**Defect formation energy and maximum shift of a host atom for point defects in crystals that contain copper**

The values in the table are not measured but calculated: defect formation energy and maximum shift of a host atom for 12 point defects in crystals that contain copper, obtained with MACE-MPA-0 in MACE.

```
crystal	crystal structure	defect	defect formation energy (eV)	max. shift of a host atom (Å)
MgCuAs	P4/nmm	As interstitial, cell of 25 atoms	3.1	1.2
GaCuS2	I-42d	Ga interstitial, cell of 33 atoms	2.6	0.8
ScCuS2	P3m1	S vacancy (3-fold site), cell of 35 atoms	2.8	0.7
InCuSe2	I-42d	Cu-on-Se antisite, cell of 32 atoms	2.5	0.4
CrCuS2	R3m	S-on-Cu antisite, cell of 28 atoms	1.7	0.3
GaInCu2O4	P-3m1	O interstitial, cell of 33 atoms	-0.3	0.3
TiAl8Cu2Rh	P422	O interstitial, cell of 25 atoms	-4.2	0.2
ScCuSi	P-62m	Cu-on-Sc antisite, cell of 27 atoms	2.3	0.1
MnAl4Cu	I422	Al-on-Cu antisite, cell of 24 atoms	0.6	0.1
Cu3Ge	P-6m2	Cu-on-Ge antisite, cell of 36 atoms	-0.3	0.1
Al7Cu	R-3m	Cu vacancy, cell of 31 atoms	0.6	0.1
TiCu	P4/nmm	Cu vacancy, cell of 31 atoms	1.0	0.1
```

If we order the crystals by maximum shift of a host atom, the defect formation energy mostly increases along the list as well. A case that runs against it is the O interstitial in GaInCu2O4, whose maximum shift of a host atom of 0.3 Å exceeds the 0.1 Å of the Cu-on-Sc antisite in ScCuSi, while its defect formation energy of −0.3 eV is lower than the value for the Cu-on-Sc antisite in ScCuSi, 2.3 eV. Looking down the defect formation energy column, the largest value belongs to the As interstitial in MgCuAs (3.1 eV) and the smallest to the O interstitial in TiAl8Cu2Rh (−4.2 eV). We consider neutral defects only, with energies given for atoms exchanged with the pure elements.